Computed density of states near the Fermi level, net spin moment per atom and Fermi velocity for crystals of two elements

For 10 crystals of two elements I have computed the density of states near the Fermi level, net spin moment per atom and Fermi velocity with revPBE, using FLEUR MaX-R8.1. The results are collected in the table below. I did not relax the structures with the method used for the properties but beforehand, with PBEsol. Note that only the mean atomic mass is not calculated here: it is determined by the formula.

```
crystal,structure,DOS within 0.2 eV of the Fermi level (states/eV per atom),mean atomic mass (u),net moment per atom (μB),mean Fermi velocity (×10⁵ m/s)
DyAs,rock salt,7.48,118.71,2.46,0.3
ErHf,WC type,7.47,172.88,1.21,0.6
CoRh,Cmcm,1.39,80.92,1.15,2.2
CoPd,P4/mmm,1.18,82.68,1.12,3.2
CoPd,WC type,0.99,82.68,1.11,3.5
CoCu,Pmmn,0.86,61.24,0.77,3.1
FeCu,R-3m,0.86,59.70,1.16,3.8
FePd,R-3m,0.82,81.13,1.58,4.0
FeCo,CsCl type,0.69,57.39,2.26,4.0
MnZn,CsCl type,0.48,60.16,1.40,3.2
```

No crystal in the table exceeds DyAs in net spin moment per atom (2.46 μB), and none falls below CoCu (0.77 μB). I have looked for a pattern linking net spin moment per atom and density of states near the Fermi level in these data and found none that is clear.